### Table of volume per atom, transverse speed of sound, Young's modulus and maximum zone-centre phonon frequency without LO shift: crystals that contain scandium

Listed here are the volume per atom, transverse speed of sound, Young's modulus and maximum zone-centre phonon frequency without LO shift of 8 crystals that contain scandium, as obtained from PBE calculations run in GPAW.

| crystal | structure | volume per atom (Å³) | transverse speed of sound (km/s) | Young's modulus (GPa) | max. phonon at Γ, no LO shift (cm⁻¹) |
|---|---|---|---|---|---|
| ScN | rock salt | 11.4 | 6.09 | 377 | 289.9 |
| Sc3AlC | Pm-3m | 18.3 | 5.18 | 199 | 453.2 |
| ScP | rock salt | 18.7 | 4.36 | 158 | 301.6 |
| Sc3InB | Pm-3m | 20.5 | 3.65 | 136 | 448.9 |
| ScAs | rock salt | 20.6 | 3.35 | 135 | 233.0 |
| ScSb | rock salt | 25.4 | 2.58 | 92 | 207.9 |
| ScBi | rock salt | 27.4 | 2.01 | 79 | 183.1 |
| ScAsO4 | I-4 | 23.0 | 1.80 | 17 | 926.4 |

Of the crystals in the table, ScN has the highest Young's modulus (377 GPa) and ScAsO4 the lowest (17 GPa). The order of the crystals by Young's modulus is the same as their order by transverse speed of sound, without a single exception. The Young's modulus falls throughout the series ScN 377 GPa, ScP 158 GPa, ScAs 135 GPa, ScSb 92 GPa, ScBi 79 GPa, in which one element is taken from one row further down the same group each time.